The table holds mean nearest-neighbour distance, formation energy and density for 9 crystals of space group Fm-3m that contain nickel. The values come from MACE-MPA-0 calculations run in MACE 0.3.16.

<table>
<tr><th>crystal</th><th>mean nearest-neighbour distance (Å)</th><th>formation energy (eV/atom)</th><th>density (g/cm³)</th></tr>
<tr><td>La2TiNiS6</td><td>2.4954</td><td>-1.3027</td><td>4.7</td></tr>
<tr><td>NiW3</td><td>2.6818</td><td>0.2626</td><td>17.1</td></tr>
<tr><td>Ni3Pd</td><td>2.5119</td><td>0.1243</td><td>9.6</td></tr>
<tr><td>Ni3Pt</td><td>2.5218</td><td>0.0426</td><td>12.5</td></tr>
<tr><td>Ni7Pt</td><td>2.5426</td><td>-0.0244</td><td>10.8</td></tr>
<tr><td>Co6NiRuSi16</td><td>2.3340</td><td>-0.4446</td><td>5.0</td></tr>
<tr><td>Ni7Pd</td><td>2.5381</td><td>0.0353</td><td>9.3</td></tr>
<tr><td>Ni7Ru</td><td>2.5247</td><td>0.0772</td><td>9.3</td></tr>
<tr><td>FeNi3</td><td>2.4439</td><td>0.0291</td><td>8.6</td></tr>
</table>

The tendency is clear but not strict: a higher density usually means a larger mean nearest-neighbour distance. Ni3Pt goes against this: its density is higher than that of Ni7Pd (12.5 g/cm³ against 9.3 g/cm³), yet its mean nearest-neighbour distance is smaller (2.5218 Å against 2.5381 Å).